Niobium-doped crystals that contain oxygen compared by maximum gap near the Fermi level and substitution energy

For 9 niobium-doped crystals that contain oxygen, the maximum gap near the Fermi level and substitution energy below were calculated with PBE in CP2K 2026.2.

\begin{tabular}{lrrrr}
\hline
crystal & crystal structure & defect & max. gap near the Fermi level (eV) & substitution energy (eV) \\
\hline
Ba4Ti2PtO10 & Cmce & Nb-doped, cell of 34 atoms & 1.112 & 1.68 \\
Ba2TiSnO6 & Fm-3m & Nb-doped, cell of 40 atoms & 2.405 & 1.54 \\
TiO2 & P4\_2/mnm & Nb-doped, cell of 24 atoms & 1.897 & 1.43 \\
TiGeO4 & Cmmm & Nb-doped, cell of 24 atoms & 1.112 & 1.39 \\
TiGe2SnO6 & R3m & Nb-doped, cell of 40 atoms & 1.290 & 1.34 \\
TaNO & P2\_1/c & Nb-doped, cell of 24 atoms & 1.896 & 0.88 \\
WO3 & P4/ncc & Nb-doped, cell of 32 atoms & 0.604 & 0.88 \\
WTeO6 & R-3 & Nb-doped, +1\% biaxial strain in the (0001) plane, cell of 32 atoms & 1.488 & 0.75 \\
SnO2 & I4\_1/amd & Nb-doped, cell of 30 atoms & 1.310 & -3.98 \\
\hline
\end{tabular}

Maximum gap near the Fermi level and substitution energy show no clear relation in this table. Nb-doped TiGe2SnO6 and Nb-doped SnO2 have nearly the same maximum gap near the Fermi level (1.290 eV and 1.310 eV) but clearly different substitution energy: 1.34 eV against −3.98 eV. The maximum gap near the Fermi level ranges from 0.604 eV for Nb-doped WO3 to 2.405 eV for Nb-doped Ba2TiSnO6. The pure elements serve as the reservoir for exchanged atoms, and every defect is neutral.